**The defect formation energy, gap between filled and empty levels and outward shift of the neighbours of oxygen vacancies**

The values in the table come from PBEsol calculations in VASP and give the defect formation energy, gap between filled and empty levels and outward shift of the neighbours of 17 oxygen vacancies.

```
crystal     crystal structure                                                                                        defect  defect formation energy (eV)  gap between filled and empty levels (eV)  mean outward shift of neighbours (Å)
Ga2Cd3O6                  R3m                                                     O vacancy (site 2 of 6), cell of 32 atoms                           1.7                                       0.5                                  −0.3
Sc2GaInO6               P-3m1                                           O vacancy (next to 3 Ga and 1 Sc), cell of 29 atoms                           3.8                                       1.5                                   0.3
Mg3ZnO4                  Pmmm                                                     O vacancy (site 2 of 3), cell of 31 atoms                           5.6                                       2.6                                   0.0
HfTiAl4O10               Amm2                                           O vacancy (next to 3 Al and 1 Ti), cell of 47 atoms                           6.5                                       0.7                                   0.0
CdO               zinc blende                                                                   O vacancy, cell of 31 atoms                           2.4                                       1.1                                  −0.3
Zn4CdO5                   R3m                                                     O vacancy (site 4 of 5), cell of 29 atoms                           3.9                                       0.6                                  −0.2
Mg2Ga3InO8               R-3m                                     O vacancy (next to 2 Ga, 1 In and 1 Mg), cell of 27 atoms                           4.8                                       1.4                                   0.0
CaCO3                    R-3c                                                                   O vacancy, cell of 39 atoms                           5.0                                       3.2                                  −0.3
LaLuO3                  P-3m1                                                    O vacancy (12-fold site), cell of 29 atoms                           6.3                                       0.9                                   0.0
LiBO2                  P2_1/c                                                     O vacancy (4-fold site), cell of 31 atoms                           6.6                                       2.9                                  −0.1
YTaO4                    P2/c                                                     O vacancy (4-fold site), cell of 23 atoms                           6.1                                       1.2                                   0.0
SiO2                     C2/c                                                     O vacancy (site 5 of 5), cell of 23 atoms                           5.5                                       5.4                                  −0.3
YScSi2O7                   C2                                                     O vacancy (site 3 of 4), cell of 32 atoms                           5.6                                       3.8                                  −0.3
ZnSnO3                    R32                                                     O vacancy (site 1 of 2), cell of 39 atoms                           3.3                                       1.6                                   0.0
MgZnO2                     Cm  O vacancy (next to 1 Mg and 3 Zn), +3% biaxial strain in the (11-20) plane, cell of 31 atoms                           4.4                                       2.0                                   0.0
Zr2HfTiO8               I-42m                                                     O vacancy (4-fold site), cell of 23 atoms                           5.8                                       0.5                                  −0.1
CdMoSiO6                 P312                                                                   O vacancy, cell of 26 atoms                           3.9                                       0.0                                   0.3
```

We find no clear connection between the gap between filled and empty levels and the defect formation energy of these crystals. The mean defect formation energy is 3.0 eV among the 4 crystals that contain cadmium and 5.3 eV among the others. Only neutral defects appear, and the reference for exchanged atoms is the pure elements.